**Summary of density of states near the Fermi level, substitution energy and change in volume per atom for point defects in crystals that contain lithium**

This memo collects calculated density of states near the Fermi level, substitution energy and change in volume per atom for 11 point defects in crystals that contain lithium. The calculations were run with r2SCAN in VASP 6.6.1.

<table>
<tr><th>crystal</th><th>crystal structure</th><th>defect</th><th>DOS within 0.4 eV of the Fermi level (states/eV per atom)</th><th>substitution energy (eV)</th><th>change in volume (%)</th></tr>
<tr><td>Li2Si</td><td>R-3m</td><td>As-doped, cell of 24 atoms</td><td>0.195</td><td>-1.24</td><td>-0.48</td></tr>
<tr><td>Li4Mg3Cd</td><td>R-3m</td><td>In-doped, cell of 32 atoms</td><td>0.341</td><td>-0.95</td><td>-1.13</td></tr>
<tr><td>LiGa3</td><td>Cu3Au type</td><td>Hf-doped, cell of 32 atoms</td><td>0.325</td><td>-0.73</td><td>0.23</td></tr>
<tr><td>Li2InNi</td><td>F-43m</td><td>Zn-doped, cell of 32 atoms</td><td>0.438</td><td>-0.33</td><td>-0.37</td></tr>
<tr><td>LiBeCuIr</td><td>F-43m</td><td>Zn-doped, cell of 32 atoms</td><td>0.233</td><td>-0.32</td><td>0.73</td></tr>
<tr><td>Li2CdPd</td><td>Heusler</td><td>Sb-doped, cell of 32 atoms</td><td>0.265</td><td>-0.24</td><td>3.11</td></tr>
<tr><td>Li5Tl2</td><td>R-3m</td><td>In-doped, cell of 28 atoms</td><td>0.334</td><td>-0.19</td><td>-0.15</td></tr>
<tr><td>Li2GaAu</td><td>F-43m</td><td>Ge-doped, cell of 32 atoms</td><td>0.285</td><td>0.09</td><td>-0.13</td></tr>
<tr><td>LiMgPtSn</td><td>F-43m</td><td>Zn-doped, cell of 32 atoms</td><td>0.239</td><td>0.70</td><td>-0.66</td></tr>
<tr><td>Li2CuP</td><td>P6_3/mmc</td><td>Mg-doped, cell of 32 atoms</td><td>0.070</td><td>0.97</td><td>0.62</td></tr>
<tr><td>Li</td><td>bcc</td><td>Zr-doped, cell of 54 atoms</td><td>0.501</td><td>2.03</td><td>-0.89</td></tr>
</table>

The substitution energy ranges from -1.24 eV for As-doped Li2Si to 2.03 eV for Zr-doped Li. No consistent pattern links the change in volume per atom to the substitution energy here. The defects are neutral, and their energies are given for atoms exchanged with the pure elements.